Point defects in crystals that contain molybdenum: gap between filled and empty levels, maximum shift of a host atom and defect formation energy

The following table gives gap between filled and empty levels, maximum shift of a host atom and defect formation energy for each of 8 point defects in crystals that contain molybdenum, as calculated at the PBE+D3(BJ) level in GPAW.

| crystal | crystal structure | defect | gap between filled and empty levels (eV) | max. shift of a host atom (Å) | defect formation energy (eV) |
|---|---|---|---|---|---|
| WMoSeS3 | P3m1 | Li interstitial, cell of 25 atoms | 0.000 | 0.1 | −0.698 |
| W3MoSe6S2 | P3m1 | Mo-on-W antisite (site 3 of 3), cell of 36 atoms | 0.586 | 0.0 | −0.289 |
| WMoSe2S2 | P3m1 | W-on-Mo antisite, cell of 24 atoms | 0.725 | 0.0 | 0.249 |
| Mo4Te2Se3S3 | P3m1 | Se-on-S antisite (site 1 of 3), cell of 36 atoms | 0.155 | 0.0 | 0.391 |
| WMoTe2Se2 | P3m1 | Cu interstitial, cell of 25 atoms | 0.000 | 0.3 | 1.674 |
| WMoSe4 | P-6m2 | Se vacancy (next to 3 Mo), cell of 23 atoms | 0.208 | 0.1 | 3.172 |
| WMoTeSe3 | P3m1 | Mo vacancy (next to 3 Se and 3 Te), cell of 35 atoms | 0.000 | 0.2 | 4.003 |
| W3MoSe8 | P-6m2 | Se-on-W antisite (site 1 of 2), cell of 36 atoms | 0.000 | 0.2 | 4.677 |

When the crystals are compared pairwise, the one with the larger maximum shift of a host atom mostly has the smaller gap between filled and empty levels. An exception is found in the Se vacancy in WMoSe4 and the Se-on-S antisite in Mo4Te2Se3S3. The maximum shift of a host atom is 0.1 Å for the Se vacancy in WMoSe4 and 0.0 Å for the Se-on-S antisite in Mo4Te2Se3S3, so the Se vacancy in WMoSe4 has the larger maximum shift of a host atom, while its gap between filled and empty levels, 0.208 eV, is larger than that of the Se-on-S antisite in Mo4Te2Se3S3, 0.155 eV. Averaged over the 4 crystals that contain sulfur, the gap between filled and empty levels is 0.366 eV. For the remaining crystals the average is 0.052 eV. Each defect is taken as neutral, and its energy is computed for atoms exchanged with the pure elements.